### Volume per atom and net spin moment per atom of crystals of three elements

We worked through 10 crystals of three elements in SIESTA, computing the volume per atom and net spin moment per atom of each with optB88-vdW, and the results went into the table below.

```
crystal    structure  volume per atom (Å³)  net moment per atom (μB)
CoAg2Au         Pmm2                  16.2                     0.443
Ca2CoAg       P4/mmm                  21.7                     0.150
Zr2FeNi3        R-3m                  13.9                     0.175
MoPI           P-6m2                  25.3                     0.320
CoPdSi2         Pmmn                  13.3                     0.078
Fe3Co3Ni2       Pmmm                  11.2                     1.734
TiGaCl6           R3                  23.0                     0.125
MnBi2Se4        R-3m                  27.3                     0.714
BaFe2As2      I4/mmm                  20.4                     0.000
Mn2FeNi       P4/mmm                  11.7                     1.899
```

MnBi2Se4 stood out with the largest volume per atom of the set, 27.3 Å³, and Fe3Co3Ni2 with the smallest volume per atom, 11.2 Å³. The volumes per atom and net spin moments per atom in the table did not line up in any clear way. Averaged over the 3 crystals that contain nickel, the volume per atom came to 12.3 Å³, and over the rest to 21.0 Å³.